Consider 6 films with (0001) faces that contain sulfur. For each of them, ionisation energy and band gap were calculated with HSE06@PBE, using GPAW, and the results are collected in the table. Before these calculations, all structures were relaxed with a different method, PBE.

```
crystal         crystal structure                    film  ionisation energy (eV)  band gap (eV)
Rh2S3(0001)                     –  8 Å, Rh at the surface                     5.6          0.646
Rh4Ir2S9(0001)                  –  8 Å, Ir at the surface                     5.7          0.536
In2Rh4S9(0001)                  –  8 Å, In at the surface                     6.1          2.015
In2S3(0001)                  R-3c                   6.0 Å                     6.5          2.127
Al2Rh4S9(0001)                  –  8 Å, Al at the surface                     6.9          1.920
Si2SO3(0001)                    –   7 Å, S at the surface                     8.0          4.035
```

The ionisation energy ranges from 5.6 eV for Rh2S3(0001) up to 8.0 eV for Si2SO3(0001). Next, set band gap against ionisation energy. On the whole, the crystals with a larger band gap are those with a higher ionisation energy. Compare Rh2S3(0001) with Rh4Ir2S9(0001). With 0.646 eV against 0.536 eV, Rh2S3(0001) has the larger band gap, and still its ionisation energy is lower: 5.6 eV against 5.7 eV.